The table lists the minimum direct gaps of 8 crystals of space group P2_1/c, calculated with r2SCAN in the unnamed code. All structures used here had previously been relaxed with PBE. The mean atomic mass comes from the formula, not from the calculations.

```
crystal   minimum direct gap (eV)  mean atomic mass (u)
Na3ScCl6                     4.49                 32.66
TiSe2O6                      2.92                 33.53
GeSe2O6                      3.99                 36.29
ZrO2                         4.18                 41.07
SnSe2O6                      3.87                 41.41
HfSe2O6                      4.69                 48.05
HfO2                         4.61                 70.16
CsBi                         0.49                170.94
```

No clear relation between minimum direct gap and mean atomic mass emerges from the table. The minimum direct gap of HfSe2O6, 4.69 eV, is the largest in the table, and that of CsBi, 0.49 eV, is the smallest.